**Minimum direct gaps for a set of crystals of space group R-3m**

This table summarises the minimum direct gaps of 10 crystals of space group R-3m. The values are not measured but were calculated with HSE06@PBE in GPAW. Prior to these calculations, all structures were relaxed with PBEsol. It should be kept in mind that the mean atomic mass is determined by the formula, not by the calculations.

\begin{tabular}{lrr}
\hline
crystal & minimum direct gap (eV) & mean atomic mass (u) \\
\hline
LiInO2 & 4.0 & 38.4 \\
BaHgF4 & 4.5 & 69.0 \\
KLaTe2 & 2.8 & 108.3 \\
CsBiS2 & 2.3 & 101.5 \\
BaZnF4 & 6.5 & 46.5 \\
Ba2Ga2HgO6 & 2.1 & 64.6 \\
BaSrZrHfO6 & 5.3 & 59.1 \\
MgCdSe2 & 1.6 & 73.7 \\
BaCdF4 & 6.5 & 54.3 \\
GeSnTe2 & 0.4 & 111.6 \\
\hline
\end{tabular}

In general, the mean atomic mass decreases as the minimum direct gap increases, although the correspondence is not strict. KLaTe2 departs from this trend. Its minimum direct gap is larger than that of Ba2Ga2HgO6 (2.8 eV against 2.1 eV), yet its mean atomic mass is higher (108.3 u against 64.6 u). A similar exception is presented by BaSrZrHfO6 and LiInO2. Of the two, BaSrZrHfO6 has the larger minimum direct gap (5.3 eV and 4.0 eV, respectively), while its mean atomic mass of 59.1 u is nonetheless higher than the value of 38.4 u obtained for LiInO2. Of the crystals in the table, 3 contain fluorine. Their mean minimum direct gap is 5.8 eV, while that of the remaining crystals is 2.6 eV.